Calculated work function and density of states near the Fermi level of films with (100) faces

This table contains 7 films with (100) faces. Their work function and density of states near the Fermi level were computed with r2SCAN+rVV10 in VASP. Relaxation of the crystal structures had been carried out with PBEsol before these calculations.

```
crystal         crystal structure                    film  work function (eV)  DOS within 0.2 eV of the Fermi level (states/eV per atom)
Hf3C2N(100)                  C2/m                  13.7 Å                2.90                                                      0.207
TiRuMo2N2(100)               Imm2                   4.2 Å                3.88                                                      0.800
TiSi(100)                    Cmmm                   7.2 Å                3.98                                                      0.593
LaAl3Cu(100)                    –  8 Å, Cu at the surface                4.03                                                      0.563
YCo2Ge2(100)               I4/mmm                   5.9 Å                4.24                                                      0.799
TiNiSi2(100)               Pmn2_1                   9.5 Å                4.40                                                      0.440
PdIrSi2(100)               Pmn2_1                   8.7 Å                4.90                                                      0.387
```

The work function and the density of states near the Fermi level vary largely independently of each other in the table. Crystals that contain silicon, 3 in number, average 4.43 eV in work function, while the remaining crystals average 3.76 eV.